Crystals of space group P-4m2 that contain nitrogen compared by density, lattice parameter a and band gap

For 7 crystals of space group P-4m2 that contain nitrogen we calculated the density, lattice parameter a and band gap with optB88-vdW, using CP2K 2026.2. The results are collected in the table below.

```
crystal	density (g/cm³)	a (Å)	band gap (eV)
InAlN2	5.4	3.32	1.0
YGaN2	5.2	3.51	0.4
InBN2	6.2	2.95	0.7
Pt2BrN	11.7	3.16	0.0
Pt2NCl	11.5	3.07	0.0
AlBN2	3.3	2.81	3.3
In2AsN	5.9	3.97	0.0
```

The density spans a range from 3.3 g/cm³ for AlBN2 up to 11.7 g/cm³ for Pt2BrN. Sorting by density and by band gap gives broadly opposite orders, since crystals with a higher density tend to have a smaller band gap. When InAlN2 and YGaN2 are compared, the tendency is reversed: InAlN2 has the higher density, 5.4 g/cm³ against 5.2 g/cm³, yet its band gap is larger, 1.0 eV against 0.4 eV.